# Films with (101) faces and their ionisation energy and band gap

Each row of the table is one of 6 films with (101) faces. The columns give the ionisation energy and band gap. These are results of PBEsol calculations in GPAW.

```
crystal	crystal structure	film	ionisation energy (eV)	band gap (eV)
LiCuS(101)	P4_2/mmc	12.7 Å	3.5	0.89
Si2Sn(101)	I4_1/amd	4.0 Å, H-capped	4.7	1.16
SiGe2(101)	I4_1/amd	7.7 Å, H-capped	4.5	1.17
InTlSe2(101)	I4/mcm	7.8 Å	5.0	1.29
TiO2(101)	I4_1/amd	14.0 Å	7.5	2.37
ZrO2(101)	–	15 Å, O at the surface	6.8	3.59
```

ZrO2(101) has the largest band gap, with 3.59 eV. LiCuS(101) has the smallest, with 0.89 eV. As a rule, a higher ionisation energy goes with a larger band gap in this table. Compare Si2Sn(101) with SiGe2(101). Si2Sn(101) has an ionisation energy of 4.7 eV, SiGe2(101) one of 4.5 eV. Still, Si2Sn(101) has a smaller band gap, with 1.16 eV against 1.17 eV.